### Computed gap between filled and empty levels and distance to the site's neighbours for point defects in crystals that contain oxygen

The table lists the gap between filled and empty levels and distance to the site's neighbours of 9 point defects in crystals that contain oxygen, calculated with HSE06 in the unnamed code.

```
crystal	crystal structure	defect	gap between filled and empty levels (eV)	mean distance to neighbours (Å)
Y2Si2O7	C2/m	B-doped, cell of 33 atoms	2.29	1.49
GaInO3	P6_3/mmc	12.5% Al	3.38	1.88
Ta2O5	Pmmn	12.5% Mn	2.03	1.88
MgAl2O4	Cmcm	H-doped, cell of 70 atoms	2.06	2.01
Ba2In2O5	Ima2	Zn-doped, cell of 36 atoms	0.00	2.19
Ga4GeO8	C2/m	P-doped, cell of 39 atoms	2.02	2.28
CdSnO3	Pnma	4.17% Se	1.65	2.45
HfO2	P2_1/c	As-doped, cell of 24 atoms	1.70	2.55
In2O3	R-3c	P-doped, cell of 30 atoms	0.72	2.58
```

In the table, Zn-doped Ba2In2O5 has the smallest gap between filled and empty levels, 0.00 eV, and GaInO3 with 12.5% Al the largest, 3.38 eV. A larger distance to the site's neighbours mostly goes with a smaller gap between filled and empty levels. Compare As-doped HfO2 and Zn-doped Ba2In2O5: distance to the site's neighbours 2.55 Å and 2.19 Å, gap between filled and empty levels 1.70 eV and 0.00 eV. Despite the larger distance to the site's neighbours, As-doped HfO2 has the larger gap between filled and empty levels.